Bulk modulus, transverse speed of sound, Young's modulus and formation energy of crystals of space group Cm that contain nitrogen

Listed below are 6 crystals of space group Cm that contain nitrogen with their bulk modulus, transverse speed of sound, Young's modulus and formation energy, as calculated with r2SCAN in VASP 6.6.1.

```
crystal,bulk modulus (GPa),transverse speed of sound (km/s),Young's modulus (GPa),formation energy (eV/atom)
YScC3N6,116.80,3.96,133,-0.9255
GaIn3N4,149.02,3.11,171,-0.2321
Ga3InN4,177.38,3.81,235,-0.4869
Ga3AlN4,201.04,4.61,291,-0.9282
GaAlN2,204.47,5.05,303,-1.1796
GaAl3N4,208.52,5.62,317,-1.4358
```

No crystal in the table exceeded GaAl3N4 in Young's modulus, which came to 317 GPa, and none fell below YScC3N6, at 133 GPa. The ranking by bulk modulus matched the ranking by Young's modulus without a single exception. Taken separately, the 3 crystals that contain aluminium averaged 304 GPa in Young's modulus, while the others averaged 180 GPa.